The table listed the formation energy, density and band gap of 13 crystals of 5 elements, calculated with PBEsol in VASP.

| crystal | formation energy (eV/atom) | density (g/cm³) | band gap (eV) |
|---|---|---|---|
| Zn3Cd3Te4SeS (P1) | -0.43 | 5.64 | 0.3 |
| Hf4Si4P2ICl (I4mm) | -0.79 | 8.24 | 0.0 |
| Mg4Si2GeSnO12 (P1) | -2.48 | 3.74 | 2.8 |
| Ti2TaVSi4Ge4 (C222) | -0.48 | 7.02 | 0.0 |
| Si4GeSnPbC5 (Cm) | 0.50 | 5.77 | 0.0 |
| Al2Ga3InAsN5 (P3) | -0.62 | 5.51 | 1.3 |
| Cd2Hg2Te2SeS (Pmm2) | -0.30 | 6.75 | 0.0 |
| CsRbAgAuCl6 (F-43m) | -1.09 | 4.72 | 0.0 |
| BaGaBH2O3 (P6_3/m) | -1.78 | 4.68 | 3.4 |
| La6Ag2SiGeS14 (P3) | -1.62 | 4.98 | 1.8 |
| InCo3Cu3Ag3Pd2 (P3m1) | 0.19 | 9.28 | 0.0 |
| ZrTaNbMo3C6 (Pm) | -0.34 | 9.27 | 0.0 |
| Zn2Hg2TeSe2S (R3m) | -0.35 | 6.78 | 0.0 |

A higher density mostly went together with a smaller band gap. Compared with CsRbAgAuCl6, Zn3Cd3Te4SeS had a higher density, 5.64 g/cm³ against 4.72 g/cm³, but a larger band gap, 0.3 eV against 0.0 eV, contrary to the tendency. No crystal in the table exceeded InCo3Cu3Ag3Pd2 in density, which came to 9.28 g/cm³, and none fell below Mg4Si2GeSnO12, at 3.74 g/cm³.